**Computed lattice parameter a, formation energy, density and effective electron mass, crystals of space group Pm-3m**

Calculated values of lattice parameter a, formation energy, density and effective electron mass follow for 8 crystals of space group Pm-3m. Method: r2SCAN. Program: GPAW 26.7.0.

```
crystal    a (Å)  formation energy (eV/atom)  density (g/cm³)  electron mass (mₑ)
NaLi3H4     4.28                       −0.36             1.01                0.40
Na3LiH4     4.64                       −0.29             1.33                0.62
Ca3ZnO4     4.69                       −2.70             4.02                0.24
Ca3MgSe4    5.85                       −2.06             3.83                0.21
Ca3AsI3     6.23                       −1.78             3.95                0.38
Sr3AsBr3    6.26                       −2.20             3.91                0.41
Cs3RbH4     6.30                       −0.26             3.24                0.50
Li12BiSb3   6.60                       −0.70             3.79                0.32
```

As a rule, though with exceptions, a crystal with a larger effective electron mass here also has a higher formation energy. Sr3AsBr3 and Li12BiSb3 are an exception. The effective electron mass of Sr3AsBr3, 0.41 mₑ, exceeds that of Li12BiSb3, 0.32 mₑ, yet the formation energy of Sr3AsBr3 is lower: −2.20 eV/atom against −0.70 eV/atom.